Elastic constant C11, elastic constant C44 and Young's modulus of crystals of space group Pm-3m

The table below lists the elastic constant C11, elastic constant C44 and Young's modulus of 18 crystals of space group Pm-3m, calculated with PBE in the unnamed code.

\begin{tabular}{lrrr}
\hline
crystal & C11 (GPa) & C44 (GPa) & Young's modulus (GPa) \\
\hline
Na3SI & 44 & 8.33 & 29 \\
SrSn3Te4 & 101 & 12.98 & 56 \\
ZnSn3Te4 & 110 & 14.63 & 62 \\
CaNi3C & 227 & 14.94 & 77 \\
Mn4P & 183 & 16.24 & 86 \\
Fe4C & 347 & 28.17 & 131 \\
LiNi3C & 315 & 29.54 & 142 \\
YB6 & 456 & 35.20 & 207 \\
Fe4N & 291 & 37.52 & 140 \\
Eu3CoO4 & 210 & 45.31 & 143 \\
Mg3SnO & 122 & 48.75 & 111 \\
GdB6 & 463 & 49.83 & 241 \\
Sc3InB & 161 & 50.69 & 134 \\
Ca3SnO & 107 & 50.89 & 107 \\
Sc3InC & 212 & 80.29 & 193 \\
Co3HgC & 355 & 83.99 & 243 \\
Sc3InN & 211 & 84.05 & 196 \\
Ti3InN4 & 426 & 137.69 & 349 \\
\hline
\end{tabular}

In general, the higher the Young's modulus, the higher the elastic constant C11, although the trend is not strict. The trend does not hold for every pair. Sc3InB has the higher Young's modulus (134 GPa against 77 GPa), yet its elastic constant C11 is lower than that of CaNi3C (161 GPa against 227 GPa). Likewise, Sc3InN has a higher Young's modulus than Fe4C, 196 GPa against 131 GPa, while the elastic constant C11 of Sc3InN is lower than that of Fe4C, 211 GPa against 347 GPa. Averaged over the 3 crystals that contain nitrogen, the Young's modulus is 228 GPa, compared with 131 GPa for the remaining crystals. Of all entries, Ti3InN4 has the highest Young's modulus (349 GPa) and Na3SI the lowest (29 GPa).